# Substitution energy, change in volume per atom and distance to the site's neighbours of point defects in crystals that contain cadmium

Here are the substitution energy, change in volume per atom and distance to the site's neighbours for 9 point defects in crystals that contain cadmium. All values were calculated with r2SCAN, using VASP.

\begin{tabular}{lrrrrr}
\hline
crystal & crystal structure & defect & substitution energy (eV) & change in volume (\%) & mean distance to neighbours (Å) \\
\hline
Ca3CdO4 & Cmmm & Cl-doped, cell of 32 atoms & 4.076 & 5.2 & 2.6369 \\
CdTe & P3\_121 & Bi-doped, cell of 24 atoms & 1.839 & 0.5 & 2.8636 \\
Cd2TeSe & P3m1 & As-doped, cell of 36 atoms & 1.976 & -0.3 & 2.5921 \\
Cd3SeS2 & P3m1 & Br-doped, cell of 36 atoms & 0.772 & 1.7 & 2.8874 \\
CdSiAs2 & I-42d & Ag-doped, cell of 32 atoms & 1.187 & -0.6 & 2.5838 \\
Li2CdPb & Heusler & In-doped, cell of 32 atoms & -0.164 & 0.4 & 2.9817 \\
SrCd2AsP & P4mm & Au-doped, cell of 30 atoms & 0.547 & -0.7 & 3.0785 \\
Cd3Te2Se & P3m1 & As-doped, cell of 36 atoms & 2.030 & -0.3 & 2.6099 \\
CdO & rock salt & N-doped, cell of 32 atoms & 4.853 & 0.1 & 2.3447 \\
\hline
\end{tabular}

Of all the crystals here, Au-doped SrCd2AsP has the largest distance to the site's neighbours (3.0785 Å), while N-doped CdO has the smallest (2.3447 Å). Looking down the columns, the crystals with the higher substitution energy usually have the smaller distance to the site's neighbours. This does not hold for Cl-doped Ca3CdO4 and Ag-doped CdSiAs2. Although Cl-doped Ca3CdO4 has a higher substitution energy, 4.076 eV against 1.187 eV, its distance to the site's neighbours of 2.6369 Å is larger than the 2.5838 Å of Ag-doped CdSiAs2.